Computed shear modulus and band gap of selected crystals of space group R32

Using VASP 6.6.1 with LDA, the shear modulus and band gap of 6 crystals of space group R32 were calculated, and they are listed in the following table.

```
crystal  shear modulus (GPa)  band gap (eV)
AlInO3                    96          2.677
Ag3AuS2                    7          0.918
Ta2VN3                   254          0.000
Ta2NbN3                  254          0.000
ScAlO3                   112          4.338
Ta2WN3                   227          0.000
```

Crystals with a larger band gap mostly have a lower shear modulus. An exception is ScAlO3, whose band gap of 4.338 eV is larger than that of Ag3AuS2 (0.918 eV), while its shear modulus, 112 GPa, is higher than that of Ag3AuS2, 7 GPa. Taking the 3 crystals that contain tantalum separately, their mean shear modulus is 245 GPa, compared with 72 GPa for the remaining crystals.